Table of effective hole mass and band gap for crystals of space group Pm

For 18 crystals of space group Pm, the table gives the effective hole mass and band gap as calculated with PBEsol in GPAW 26.7.0. The mean atomic mass is not a calculated result. It follows from the formula.

| crystal | hole mass (mₑ) | band gap (eV) | mean atomic mass (u) |
|---|---|---|---|
| Cs4Pb4BrCl11 | 2.2 | 3.1 | 91.5 |
| LaScInBiO6 | 2.1 | 2.0 | 60.4 |
| ZrSi2GeO8 | 1.7 | 1.3 | 29.0 |
| Zn6WMoN8 | 1.4 | 2.2 | 49.0 |
| BaCaTi2O6 | 1.2 | 2.1 | 36.9 |
| La8SeS7O4 | 1.0 | 1.9 | 73.9 |
| Na8Tl2Br2Cl3F5 | 0.9 | 1.5 | 47.7 |
| Zn3In2Si3N8 | 0.8 | 0.7 | 38.9 |
| Al2GaInSe6 | 0.7 | 0.8 | 71.2 |
| Al2GaInSe5S | 0.7 | 0.7 | 66.5 |
| Ga4As2BrCl | 0.6 | 0.7 | 68.0 |
| Mg3Zn3TeSe3S2 | 0.4 | 1.1 | 58.1 |
| Zn6Be2TeSeS6 | 0.3 | 1.0 | 50.6 |
| ZnCd3S4 | 0.3 | 1.1 | 66.4 |
| Al10Sb5As2P3 | 0.3 | 0.6 | 56.1 |
| Cd2SeS | 0.2 | 0.7 | 84.0 |
| Cd8Se7S | 0.2 | 0.6 | 92.8 |
| Cd6Te3Se2S | 0.1 | 0.4 | 103.9 |

In the table, Cs4Pb4BrCl11 has the largest effective hole mass, at 2.2 mₑ, and Cd6Te3Se2S has the smallest effective hole mass, at 0.1 mₑ. The effective hole mass and the band gap tend to rise together. Zn3In2Si3N8 and ZnCd3S4 run against this tendency. Zn3In2Si3N8 has the larger effective hole mass, 0.8 mₑ against 0.3 mₑ, but its band gap, 0.7 eV, is smaller than the 1.1 eV of ZnCd3S4. Of the crystals in the table, 4 contain oxygen. Their mean effective hole mass is 1.5 mₑ, against 0.7 mₑ for the remaining ones. These results do not establish that each crystal can be made. Some of the structures exist only on paper.